For 8 crystals of three elements, the elastic constant C12, elastic constant C11 and longitudinal speed of sound were calculated with PET-OMat-S using UPET, and the results are gathered in the following table.

| crystal | structure | C12 (GPa) | C11 (GPa) | longitudinal speed of sound (km/s) |
|---|---|---|---|---|
| Al4InN5 | R-3m | 141.4 | 469.36 | 9.014 |
| NbCo6W | P-6m2 | 169.5 | 419.51 | 6.032 |
| Hf3Ti3N4 | R32 | 135.3 | 354.07 | 6.137 |
| HfCoO3 | R-3 | 152.0 | 274.24 | 5.335 |
| Mn4Co3Pt | P4/mmm | 149.4 | 264.93 | 5.626 |
| Sc3PbB | Pm-3m | 28.2 | 191.30 | 5.521 |
| MnFeCo6 | Fm-3m | 79.8 | 157.99 | 4.879 |
| K4CuP2 | R-3m | 11.5 | 29.77 | 3.796 |

The longitudinal speed of sound and the elastic constant C11 broadly move together in this set, so that crystals with a higher longitudinal speed of sound mostly show a higher elastic constant C11 as well. The comparison between Hf3Ti3N4 and NbCo6W does not fit this picture. The longitudinal speed of sound of Hf3Ti3N4 is 6.137 km/s, higher than the 6.032 km/s of NbCo6W, but the elastic constant C11 of Hf3Ti3N4 is lower, at 354.07 GPa compared with 419.51 GPa. The highest elastic constant C11 in the table is found for Al4InN5, namely 469.36 GPa, and the lowest for K4CuP2, namely 29.77 GPa.